Set: 12 point defects in crystals that contain phosphorus. Quantities: density of states near the Fermi level and change in volume per atom. Source: LDA calculations in CP2K 2026.2.

| crystal | crystal structure | defect | DOS within 0.4 eV of the Fermi level (states/eV per atom) | change in volume (%) |
|---|---|---|---|---|
| Ga2SbP | R3m | 7.14% Cd | 0.131 | 0.849 |
| In2SbP | P3m1 | Hg-doped, cell of 36 atoms | 0.110 | −0.505 |
| P | Cmce | S-doped, cell of 24 atoms | 0.174 | −1.431 |
| Ga3Sb2P | P3m1 | 16.7% Ge | 0.230 | 1.370 |
| In4Sb2AsP | Cm | 25% Si, +3% biaxial strain in the (001) plane | 0.173 | −3.186 |
| Al2InPN2 | P3m1 | C-doped, cell of 24 atoms | 0.089 | −0.160 |
| As4P | Cm | Si-doped, cell of 30 atoms | 0.160 | −1.115 |
| AlGa2Sb2P | P3m1 | Ge-doped, cell of 24 atoms | 0.157 | −2.248 |
| Al8P3N5 | P3m1 | 4.17% Pb | 0.055 | 1.570 |
| Ga3SbP2 | P3m1 | 16.7% Zn | 0.167 | −1.226 |
| MoP | WC type | K-doped, cell of 36 atoms | 0.396 | 2.529 |
| SiP2 | Pa-3 | Sb-doped, cell of 24 atoms | 0.135 | 4.066 |

Top of the range in density of states near the Fermi level: K-doped MoP, 0.396 states/eV per atom. Bottom: Al8P3N5 with 4.17% Pb, 0.055 states/eV per atom. No clear trend links the change in volume per atom to the density of states near the Fermi level here. Among the 3 crystals that contain aluminium, the mean density of states near the Fermi level is 0.100 states/eV per atom. Among the others it is 0.186 states/eV per atom.